The table lists surface energy and work function for 14 films with (11-20) faces. All values were calculated with PBEsol in VASP 6.6.1.

| crystal | crystal structure | film | surface energy (J/m²) | work function (eV) |
|---|---|---|---|---|
| NiRu(11-20) | R-3m | 5.2 Å | 2.958 | 4.654 |
| FePd(11-20) | R-3m | 8.0 Å | 2.012 | 4.546 |
| InAu2Bi(11-20) | P-6m2 | 4.4 Å | 0.660 | 4.168 |
| Al3GaSb4(11-20) | R3m | 6.5 Å | 0.638 | 4.838 |
| Re3N(11-20) | P-6m2 | 8.4 Å | 4.048 | 4.839 |
| Li(11-20) | R-3m | 6.1 Å | 0.505 | 3.038 |
| Ag3Pd(11-20) | P-6m2 | 4.2 Å | 1.361 | 4.481 |
| Ga2SbAs(11-20) | R3m | 6.2 Å | 0.605 | 4.782 |
| Mg4AlSb(11-20) | R-3m | 9.4 Å | 0.631 | 3.663 |
| Sb(11-20) | R-3m | 17.3 Å | 0.537 | 4.381 |
| RbLi4La(11-20) | P6/mmm | 7.8 Å | 0.288 | 2.704 |
| SrLa(11-20) | WC type | 7.7 Å | 0.609 | 2.645 |
| ZnAl3C3(11-20) | R3m | 8.4 Å | 1.901 | 4.905 |
| In2NiCu2Au(11-20) | P3m1 | 4.4 Å | 0.994 | 4.421 |

Of all entries, Re3N(11-20) has the highest surface energy (4.048 J/m²). RbLi4La(11-20) has the lowest (0.288 J/m²). Where the work function is larger, the surface energy is usually higher too. Ga2SbAs(11-20) and InAu2Bi(11-20) go against the tendency. The work function is larger for Ga2SbAs(11-20), at 4.782 eV against 4.168 eV. Its surface energy is still lower, at 0.605 J/m² against 0.660 J/m². Al3GaSb4(11-20) and FePd(11-20) are another exception. Al3GaSb4(11-20) has the larger work function, at 4.838 eV against 4.546 eV. Yet its surface energy is lower, at 0.638 J/m² against 2.012 J/m². Consider Al3GaSb4(11-20) and Re3N(11-20). Their work function is almost equal, at 4.838 eV and 4.839 eV. Their surface energy is not, at 0.638 J/m² and 4.048 J/m².